Here we collect 9 crystals of space group F-43m that contain molybdenum. For each, the minimum optical phonon frequency and lattice parameter a were calculated with r2SCAN, using the unnamed plane-wave code.

| crystal | min. optical phonon at Γ (cm⁻¹) | a (Å) |
|---|---|---|
| TaAlWMo | 104 | 6.35 |
| TaRuWMo | 120 | 6.30 |
| NbNiWMo | 130 | 6.23 |
| TiAlWMo | 133 | 6.29 |
| TiNiWMo | 146 | 6.15 |
| AlCuWMo | 167 | 6.16 |
| TiNbAlMo | 181 | 6.40 |
| TiNbRhMo | 194 | 6.30 |
| TiNbRuMo | 199 | 6.29 |

In this table, the minimum optical phonon frequency and the lattice parameter a show no clear relation to each other. Whether every one of these crystals can be made is not something these calculations can answer. Some exist only as calculated structures.